Crystals of four elements: band gaps

We calculate the band gaps of 13 crystals of four elements with PBE+D3 in GPAW and collect the values in the table below. The calculations start from structures already relaxed with r2SCAN. The mean atomic mass is not a result of the calculations but follows from the formula.

| crystal | band gap (eV) | mean atomic mass (u) |
|---|---|---|
| BaSrPb2O6 (P4/mmm) | 0.000 | 73.5 |
| Al2In4Sb3N3 (Cm) | 0.000 | 76.7 |
| AlIn3Tl2Sb6 (C222) | 0.000 | 125.9 |
| In3CuAg2Sn2 (Pm) | 0.000 | 107.6 |
| GaInAg2Se4 (I-4) | 0.187 | 89.5 |
| Al5Ga3Sb3As5 (Cm) | 0.320 | 67.7 |
| Cd4TeSe2S (P-42m) | 0.500 | 95.9 |
| Al8In2Sb5P5 (Cm) | 0.530 | 60.5 |
| Zn2CdHg2S5 (Imm2) | 0.651 | 80.5 |
| BeCdSn2P4 (I-4) | 0.859 | 60.3 |
| Zn4TeSe2S (P-42m) | 1.091 | 72.4 |
| Si2GeSnO8 (Immm) | 2.604 | 31.3 |
| LaLuAl2O6 (R32) | 4.822 | 46.4 |

Crystals with a higher mean atomic mass mostly have a smaller band gap. Cd4TeSe2S breaks the pattern relative to BaSrPb2O6. Its mean atomic mass is higher (95.9 u against 73.5 u), and still its band gap is larger (0.500 eV against 0.000 eV). The mean band gap is 2.475 eV for the 3 crystals that contain oxygen and 0.414 eV for all others.